## Point defects in crystals that contain nitrogen compared by gap between filled and empty levels and maximum atomic spin moment

For 9 point defects in crystals that contain nitrogen, we calculated gap between filled and empty levels and maximum atomic spin moment with r2SCAN, using GPAW 26.7.0. The results are given in the following table. The geometries were taken from an earlier relaxation with PBE.

\begin{tabular}{lrrrr}
\hline
crystal & crystal structure & defect & gap between filled and empty levels (eV) & max. spin moment of an atom (μB) \\
\hline
AlN & zinc blende & 12.5\% Zn & 0.00 & 0.101 \\
GaN & rock salt & N interstitial, cell of 33 atoms & 0.00 & 0.113 \\
AlGa2N3 & P3m1 & C-doped, cell of 24 atoms & 0.00 & 0.178 \\
Si5GeN8 & I-4 & O-doped, cell of 28 atoms & 0.73 & 0.244 \\
Si3Ge3N8 & Pm & 12.5\% C & 0.75 & 0.244 \\
Si3N4 & I-43d & Si vacancy, cell of 27 atoms & 0.48 & 0.268 \\
Li16Nb2N8O & R-3 & N vacancy (site 1 of 2), cell of 26 atoms & 0.00 & 0.329 \\
SiGe5N8 & Pm & Ge vacancy (site 1 of 5), cell of 27 atoms & 0.00 & 0.398 \\
Li4IN & R-3m & 25\% Ni & 0.00 & 0.822 \\
\hline
\end{tabular}

The maximum atomic spin moment does not follow the gap between filled and empty levels in any evident way for this set of crystals. Of all entries, AlN with 12.5% Zn shows the smallest maximum atomic spin moment, 0.101 μB, and Li4IN with 25% Ni the largest, 0.822 μB.